Calculated minimum direct gaps for crystals that contain oxygen

The table lists minimum direct gaps for 11 crystals that contain oxygen, calculated with RPBE in PySCF. Before the calculations, each structure was relaxed using r2SCAN. Mean atomic mass needs no calculation. The formula fixes it.

```
crystal	minimum direct gap (eV)	mean atomic mass (u)
PbZrO3 (cubic perovskite)	2.4	69.3
KTaO3 (cubic perovskite)	2.9	53.6
BaHf2PbO6 (Amm2)	4.0	79.8
PbTiO3 (cubic perovskite)	1.7	60.6
SrSnO3 (P6_3mc)	2.5	50.9
SnPbO3 (cubic perovskite)	2.1	74.8
BaZr2PbO6 (Cm)	3.9	62.3
Cs2O (R-3m)	1.6	93.9
BaSrHf2O6 (Fm-3m)	3.8	67.8
BaTiAl2O6 (R32)	1.7	33.5
SrTiAl2O6 (R32)	1.9	28.5
```

In this set, mean atomic mass shows no clear dependence on minimum direct gap. For the remaining entries the mean minimum direct gap is 2.2 eV, against 3.4 eV for the 4 that contain barium.